**Calculated elastic constant C12 and Young's modulus for crystals that contain scandium**

Below are elastic constant C12 and Young's modulus for 10 crystals that contain scandium. Every value is a calculated result. The calculations used PET-OMAD-S+D3(BJ) and were run in UPET.

```
crystal            C12 (GPa)  Young's modulus (GPa)
YScCl6 (R3)             17.0                     21
ScSbSe3 (R3m)           20.5                     65
ScN (rock salt)         81.8                    409
YSc6N7 (R-3m)           89.3                    392
ScInN2 (I4_1/amd)      104.7                    292
YSc2N3 (I4/mmm)        105.8                    364
Sc6AlN7 (R-3m)         110.6                    406
ScAl2GaN4 (R3m)        128.4                    406
ScAl2InN4 (P-42m)      139.0                    187
ScGaN2 (R-3m)          147.0                    281
```

The Young's modulus does not follow the elastic constant C12 in any clear way here.